Calculations with PBEsol in VASP 6.6.1 supply the density, lattice parameter b and lattice parameter a of the 12 crystals of space group P2/m that contain nitrogen gathered in the following table. Unlike the other columns, the mean atomic mass comes from the formula, not from the calculations.

```
crystal    density (g/cm³)   b (Å)  mean atomic mass (u)  a (Å)
ZrTi7N8                5.8  3.0072                 33.65  5.212
YGa5N6                 7.0  3.0984                 43.46  5.305
ZrTi2N3                6.2  3.0703                 38.16  5.316
ZrHf2TiN4             10.4  3.1535                 69.01  5.445
Hf5NbN6               13.2  3.1616                 89.12  5.492
ScInN2                 6.6  3.2412                 46.95  5.554
Na4ScNbN4              3.0  3.2222                 28.59  5.606
YScGaInN4              6.4  3.2068                 46.80  5.646
Y6ScAlN8               5.6  3.3403                 44.84  5.815
Y6ScGaN8               5.9  3.3480                 47.51  5.865
Y6ScInN8               6.1  3.3907                 50.33  5.885
Y6ScBN8                5.6  3.2574                 43.83  5.936
```

Of the crystals listed, Y6ScInN8 has the largest lattice parameter b, 3.3907 Å, and ZrTi7N8 the smallest, 3.0072 Å. In general, a larger lattice parameter b goes together with a larger lattice parameter a, though not in every case. For ScInN2, the lattice parameter b of 3.2412 Å exceeds the 3.2068 Å of YScGaInN4, yet its lattice parameter a is smaller, 5.554 Å against 5.646 Å, contrary to the trend. On average, the lattice parameter b is 3.2867 Å for the 7 crystals that contain scandium, against 3.0982 Å for the rest. Down the series Y6ScBN8 3.2574 Å, Y6ScAlN8 3.3403 Å, Y6ScGaN8 3.3480 Å, Y6ScInN8 3.3907 Å, the lattice parameter b rises at each step.